Table of elastic constant C33, shear modulus and Drude plasma energy for crystals of space group P3m1

This table covers 14 crystals of space group P3m1. Its columns give the elastic constant C33, shear modulus and Drude plasma energy. The numbers come from PBEsol calculations run in the unnamed code.

```
crystal,C33 (GPa),shear modulus (GPa),Drude plasma energy (eV)
HfWCN,789,195.30,3.67
Hf2TiCN2,475,182.13,6.17
TaWMoP3,490,139.52,4.57
HfWN,471,138.05,5.09
TaVC,476,127.54,2.58
TaNb2MoC2,471,126.43,3.96
ZrMo2CN2,428,115.13,5.18
TiTaMoP3,393,113.59,1.97
TaGaN2,410,68.79,4.04
TiTaMo,263,62.37,5.04
Ti2AlCu,256,52.97,2.84
TaNbSi,270,39.22,5.00
In2Cu2Au,232,37.78,6.84
TiMoGe,233,24.85,3.36
```

Let us start with the Drude plasma energy. In2Cu2Au has the highest Drude plasma energy in the table, at 6.84 eV. TiTaMoP3 has the lowest, at 1.97 eV. We looked for a connection between the Drude plasma energy and the elastic constant C33. In this table, none is clearly visible.